## Crystals that contain zirconium and their density and mean nearest-neighbour distance

The density and mean nearest-neighbour distance were calculated for 9 crystals that contain zirconium. The method is PBEsol. The program is the unnamed code.

```
crystal             density (g/cm³)  mean nearest-neighbour distance (Å)
BaSrZrPdO6 (F-43m)            6.552                                 2.16
ZrHf3Se8 (P2/m)               7.159                                 2.62
Zr8Mo4CN3 (P-3m1)             7.746                                 2.43
ZrSnPb2O6 (Fm-3m)             8.649                                 2.22
Zr3HfN4 (Cmmm)                9.016                                 2.26
ZrNi4Sn (F-43m)               9.246                                 2.55
ZrHf3O8 (P-4m2)               9.505                                 2.06
ZrHfC2 (I4_1/amd)             9.779                                 2.31
ZrPb2 (P2_1/m)               11.354                                 3.07
```

The largest value of the mean nearest-neighbour distance is 3.07 Å, for ZrPb2. The smallest is 2.06 Å, for ZrHf3O8. There is no clear link between the density and the mean nearest-neighbour distance here.